Computed surface energy and mean nearest-neighbour distance, films that contain copper

Calculated values of surface energy and mean nearest-neighbour distance follow for 11 films that contain copper. Method: PBE. Program: unnamed code.

```
crystal         crystal structure    film  surface energy (J/m²)  mean nearest-neighbour distance (Å)
NaCuCl2(11-20)               P3m1   4.1 Å                  0.056                                 2.34
Cu2GeSe3(010)                Imm2  11.9 Å                  0.231                                 2.37
CuAgAs2S2(100)             Pmn2_1   3.9 Å                  0.249                                 2.27
CuInS2(11-20)            P6_3/mmc   5.9 Å                  0.302                                 2.27
CuAsS(100)                   Pnma  22.9 Å                  0.328                                 2.28
Sr2Cu6P5(101)              I4/mmm   4.1 Å                  0.761                                 2.39
CuAu6(11-20)                 R-3m   7.3 Å                  0.967                                 2.75
YCu(110)                CsCl type  14.5 Å                  1.075                                 2.89
CuAuPtRu(110)                Pmm2   6.7 Å                  1.429                                 2.64
CuPt(11-20)                  R-3m   6.8 Å                  1.856                                 2.59
TiCu(101)                  P4/nmm   8.3 Å                  2.162                                 2.58
```

Crystals with a higher surface energy mostly have a larger mean nearest-neighbour distance as well. Not every pair follows the tendency. TiCu(101) has a higher surface energy than CuAu6(11-20) (2.162 J/m² and 0.967 J/m²), but its mean nearest-neighbour distance is smaller (2.58 Å and 2.75 Å).